For 10 crystals of space group Cmmm, mean nearest-neighbour distance and formation energy were computed with PBE, using VASP, and are collected below. Mean atomic mass comes from the chemical formula, not from the calculations.

```
crystal    mean nearest-neighbour distance (Å)  formation energy (eV/atom)  mean atomic mass (u)
MgCoF4                                   2.021                       -2.63                 26.54
TiNbO4                                   2.006                       -2.81                 34.13
Na6AgAuO4                                2.174                       -1.08                 42.23
BaLaAl8                                  2.805                       -0.29                 49.21
NaLiBi2O6                                2.194                       -1.05                 54.39
ReW2O9                                   1.905                       -1.94                 58.16
Na2ScTe2F                                2.613                       -1.53                 60.86
GeSnSe2O2                                2.191                       -0.60                 63.55
Al3Rh2Ru                                 2.581                       -0.98                 64.64
Na2PbPBr                                 2.837                       -0.47                 72.81
```

Crystals with a higher formation energy tend to have a larger mean nearest-neighbour distance as well, though not in every case. An exception is GeSnSe2O2 against Na2ScTe2F. Its formation energy is higher (-0.60 eV/atom against -1.53 eV/atom), yet its mean nearest-neighbour distance is smaller (2.191 Å against 2.613 Å).